Calculated minimum optical phonon frequency, density, maximum zone-centre phonon frequency without LO shift and minimum direct gap for crystals of four elements

For 9 crystals of four elements, the minimum optical phonon frequency, density, maximum zone-centre phonon frequency without LO shift and minimum direct gap given below were obtained from PBEsol calculations performed in the unnamed plane-wave code.

| crystal | structure | min. optical phonon at Γ (cm⁻¹) | density (g/cm³) | max. phonon at Γ, no LO shift (cm⁻¹) | minimum direct gap (eV) |
|---|---|---|---|---|---|
| MgHfAl2O6 | R3 | 196 | 6.025 | 698.9 | 5.13 |
| Sc2TiSiO7 | Cm | 140 | 3.444 | 991.2 | 4.19 |
| Ba2TiSnO6 | P4mm | 91 | 6.669 | 730.1 | 3.13 |
| Na6WSnO8 | P2 | 68 | 4.814 | 773.8 | 2.65 |
| Zn5CdSe2S4 | P3m1 | 31 | 4.759 | 337.4 | 1.34 |
| MgCdGe2P4 | I-4 | 74 | 3.827 | 379.5 | 1.32 |
| ScInCu2O4 | C2/m | 65 | 5.547 | 675.6 | 1.26 |
| Sc2Ge2Te4Se | Cm | 41 | 5.652 | 229.0 | 0.90 |
| Al2GaB2As5 | Imm2 | 63 | 4.599 | 604.4 | 0.26 |

Ba2TiSnO6 has the highest density in the table (6.669 g/cm³), and Sc2TiSiO7 the lowest density (3.444 g/cm³). The minimum direct gap shows no systematic dependence on the density among these crystals.